**Results for crystals that contain barium: effective electron masses**

This table holds calculated effective electron masses for 11 crystals that contain barium. The calculations used GLLB-SC and were run in GPAW 26.7.0. The geometries come from a prior relaxation carried out with PBEsol. The mean atomic mass is fixed by the formula of each crystal, so it is not an output of the calculations. Calculations of this kind do not show whether all of these crystals can be made, and some of them exist only on paper.

<table>
<tr><th>crystal</th><th>structure</th><th>electron mass (mₑ)</th><th>mean atomic mass (u)</th></tr>
<tr><td>BaTiO3</td><td>R3m</td><td>1.20</td><td>46.64</td></tr>
<tr><td>Ba2CaWO6</td><td>Fm-3m</td><td>1.18</td><td>59.46</td></tr>
<tr><td>BaTi2PbO6</td><td>Pmm2</td><td>0.94</td><td>53.63</td></tr>
<tr><td>Ba3CdF8</td><td>Pm-3m</td><td>0.79</td><td>56.37</td></tr>
<tr><td>BaCdF4</td><td>P4/mmm</td><td>0.65</td><td>54.29</td></tr>
<tr><td>Ba2ZrHfO6</td><td>P4/mmm</td><td>0.56</td><td>64.04</td></tr>
<tr><td>BaSr3F8</td><td>Pm-3m</td><td>0.56</td><td>46.01</td></tr>
<tr><td>BaNaZrBiO6</td><td>F-43m</td><td>0.40</td><td>55.65</td></tr>
<tr><td>Ba2TeS</td><td>P4/mmm</td><td>0.38</td><td>108.58</td></tr>
<tr><td>Ba2ZrPbO6</td><td>P4/mmm</td><td>0.27</td><td>66.91</td></tr>
<tr><td>Ba3PbTe4</td><td>Pm-3m</td><td>0.20</td><td>141.20</td></tr>
</table>

In this set, BaTiO3 has the largest effective electron mass and Ba3PbTe4 the smallest effective electron mass, with values of 1.20 mₑ and 0.20 mₑ. Crystals with a larger effective electron mass mostly have a lower mean atomic mass. Against this trend, Ba2CaWO6 has a mean atomic mass of 59.46 u, which is higher than the 46.01 u of BaSr3F8, although its effective electron mass of 1.18 mₑ is larger than the 0.56 mₑ of BaSr3F8. The 3 crystals that contain zirconium have a mean effective electron mass of 0.41 mₑ, the others a mean of 0.74 mₑ.